# Calculated values of elastic constant C12, Young's modulus, elastic constant C13 and elastic constant C33 for crystals of space group P-4m2

We report the elastic constant C12, Young's modulus, elastic constant C13 and elastic constant C33 of 7 crystals of space group P-4m2. Each value was calculated with WC, as implemented in SIESTA.

| crystal | C12 (GPa) | Young's modulus (GPa) | C13 (GPa) | C33 (GPa) |
|---|---|---|---|---|
| Si3Ge | 29 | 141 | 55.8 | 142 |
| Si3Sn | 27 | 115 | 51.0 | 120 |
| MgZnO2 | 73 | 101 | 121.3 | 143 |
| MgCdO2 | 62 | 73 | 101.1 | 124 |
| In4Sb3P | 24 | 58 | 37.0 | 66 |
| MgHgS2 | 40 | 42 | 51.0 | 61 |
| LiAgSnSb2 | 41 | 39 | 39.6 | 53 |

A higher elastic constant C33 is, in most cases, accompanied by a higher elastic constant C13. Compared with MgCdO2, Si3Ge has a higher elastic constant C33 (142 GPa against 124 GPa) but a lower elastic constant C13 (55.8 GPa against 101.1 GPa), contrary to the trend.

Although their elastic constant C33 is almost equal, at 142 GPa for Si3Ge and 143 GPa for MgZnO2, the two differ clearly in elastic constant C13: 55.8 GPa against 121.3 GPa. The elastic constant C13 spans from 37.0 GPa for In4Sb3P to 121.3 GPa for MgZnO2.